**Computed mean nearest-neighbour distance, effective hole mass and formation energy of selected crystals that contain tellurium**

Using VASP with SCAN, the mean nearest-neighbour distance, effective hole mass and formation energy of 10 crystals that contain tellurium were calculated, and they are listed in the following table.

\begin{tabular}{lrrrr}
\hline
crystal & structure & mean nearest-neighbour distance (Å) & hole mass (mₑ) & formation energy (eV/atom) \\
\hline
K2TeO3 & P-3 & 2.16 & 2.17 & -1.70 \\
K3NaTe2O6 & P-3 & 2.14 & 2.03 & -1.67 \\
Na2TeO3 & P-3 & 2.05 & 2.73 & -1.65 \\
ScAuTe2 & R-3m & 2.62 & 0.25 & -0.81 \\
K3SbTe4 & I-43m & 3.03 & 0.89 & -0.77 \\
Cd4Te3Se & P3m1 & 2.76 & 0.21 & -0.52 \\
NaGa2AgTe4 & I-4 & 2.69 & 0.26 & -0.44 \\
Al2CuAgTe4 & I-42m & 2.60 & 0.25 & -0.36 \\
GaInHgTe4 & I-4 & 2.69 & 0.17 & -0.32 \\
Pb4Te3Se & P3m1 & 3.05 & 0.56 & -0.30 \\
\hline
\end{tabular}

The formation energy of Pb4Te3Se, -0.30 eV/atom, is the highest value in the table, and that of K2TeO3, -1.70 eV/atom, is the lowest. The formation energy and the mean nearest-neighbour distance tend to rise together: a higher formation energy usually goes with a larger mean nearest-neighbour distance. Al2CuAgTe4 goes against this tendency: its formation energy is higher than that of K3SbTe4 (-0.36 eV/atom against -0.77 eV/atom), yet its mean nearest-neighbour distance is smaller (2.60 Å against 3.03 Å). Another exception is found for Na2TeO3. With -1.65 eV/atom, its formation energy is higher than the -1.70 eV/atom of K2TeO3, but its mean nearest-neighbour distance (2.05 Å) is smaller than that of K2TeO3 (2.16 Å). On average, the formation energy is -1.67 eV/atom for the 3 crystals that contain oxygen and -0.50 eV/atom for the rest.